**Surface energy, ionisation energy and band gap for a set of films that contain magnesium**

Here 9 films that contain magnesium are compared by their surface energy, ionisation energy and band gap, each value calculated with PBEsol as implemented in Quantum ESPRESSO.

| crystal | crystal structure | film | surface energy (J/m²) | ionisation energy (eV) | band gap (eV) |
|---|---|---|---|---|---|
| MgCdTeS(11-20) | P3m1 | 8.6 Å | 0.3 | 5.8 | 1.87 |
| Mg3H2Cl4(100) | I4/mmm | 3.6 Å | 0.3 | 7.4 | 4.27 |
| MgTe(10-10) | wurtzite | 4.0 Å | 0.3 | 5.8 | 2.88 |
| Mg2Si(111) | antifluorite | 11.0 Å | 0.7 | 3.4 | 0.48 |
| CaMgS2(11-20) | R-3m | 3.8 Å | 0.7 | 5.1 | 2.65 |
| MgTaNbO6(100) | P-42_1m | 4.7 Å | 1.0 | 8.0 | 3.08 |
| MgZn2O3(11-20) | P3m1 | 9.7 Å | 1.2 | 5.7 | 1.62 |
| MgGeO3(10-11) | R-3 | 8.2 Å | 1.7 | 5.9 | 2.34 |
| MgHf2O5(010) | Cmcm | 10.3 Å | 1.8 | 7.1 | 3.46 |

Ionisation energy and band gap tend to move together here, a higher ionisation energy mostly coming with a larger band gap. Against the tendency, MgCdTeS(11-20) combines a higher ionisation energy than CaMgS2(11-20) (5.8 eV against 5.1 eV) with a band gap that is smaller (1.87 eV against 2.65 eV). Of all entries, Mg3H2Cl4(100) shows the largest band gap (4.27 eV), while Mg2Si(111) shows the smallest (0.48 eV).